Table of density, volume per atom and lattice parameter b for crystals of space group P2/m that contain nitrogen

Using SIESTA 5.4.2 and PW91, we calculated the density, volume per atom and lattice parameter b of 8 crystals of space group P2/m that contain nitrogen, and the table that follows lists them for each crystal.

| crystal | density (g/cm³) | volume per atom (Å³) | b (Å) |
|---|---|---|---|
| ZrHfCN | 9.8 | 12.5 | 3.278 |
| Zr2TiN3 | 6.6 | 11.5 | 3.188 |
| Hf2TiN3 | 11.0 | 11.2 | 3.168 |
| ZrTa2NbN4 | 11.2 | 11.2 | 3.158 |
| HfTa2NbN4 | 12.9 | 11.1 | 3.150 |
| TiTa2NbN4 | 11.0 | 10.6 | 3.101 |
| TiNb2N3 | 7.3 | 10.5 | 3.095 |
| HfTi2NbN4 | 8.3 | 10.5 | 3.094 |

The series TiTa2NbN4 10.6 Å³, ZrTa2NbN4 11.2 Å³, HfTa2NbN4 11.1 Å³ shows that moving one element down its group does not shift the volume per atom consistently in one direction. Crystals with a larger volume per atom tend to have a larger lattice parameter b as well. Keep in mind that PW91 usually gives slightly larger volumes than measured, and therefore slightly too low densities.